# Results for silver-doped crystals, substitution energy, maximum gap near the Fermi level, distance to the site's neighbours and change in volume per atom

Below you'll find substitution energy, maximum gap near the Fermi level, distance to the site's neighbours and change in volume per atom of 10 silver-doped crystals, as calculated with PBE in VASP.

| crystal | crystal structure | defect | substitution energy (eV) | max. gap near the Fermi level (eV) | mean distance to neighbours (Å) | change in volume (%) |
|---|---|---|---|---|---|---|
| Al2CdTe4 | I4_1/amd | Ag-doped, cell of 28 atoms | 0.91 | 0.56 | 2.780 | -1.053 |
| LiBC | P6_3/mmc | Ag-doped, cell of 54 atoms | 2.98 | 0.77 | 2.476 | 2.286 |
| HfAl2CdO6 | P-3m1 | Ag-doped, cell of 40 atoms | 2.86 | 0.85 | 2.336 | -0.172 |
| ZnTe | zinc blende | Ag-doped, cell of 32 atoms | 1.17 | 0.98 | 2.756 | 0.359 |
| ZnGeO3 | R-3 | Ag-doped, cell of 40 atoms | 3.71 | 1.02 | 2.182 | 1.915 |
| Ti2CdNiO6 | R3 | Ag-doped, cell of 40 atoms | 2.66 | 1.16 | 2.337 | -0.277 |
| SrCu2O2 | I4_1/amd | Ag-doped, cell of 30 atoms | 5.10 | 1.32 | 2.861 | 0.232 |
| Cd2SeSO8 | Pm | Ag-doped, cell of 24 atoms | 2.89 | 1.57 | 2.401 | -0.290 |
| SrTi2PbO6 | I4mm | Ag-doped, cell of 40 atoms | 3.30 | 2.01 | 2.650 | 3.759 |
| SiO2 | C2 | Ag-doped, cell of 24 atoms | 11.59 | 4.05 | 2.036 | -2.271 |

- The highest substitution energy in the table belongs to Ag-doped SiO2 at 11.59 eV, and the lowest to Ag-doped Al2CdTe4 at 0.91 eV.
- Mostly, the crystals with a higher substitution energy also show a larger maximum gap near the Fermi level.
- An exception shows up with Ag-doped LiBC, whose substitution energy of 2.98 eV is higher than that of Ag-doped Ti2CdNiO6 (2.66 eV). Its maximum gap near the Fermi level, 0.77 eV, is nonetheless smaller than the 1.16 eV of Ag-doped Ti2CdNiO6.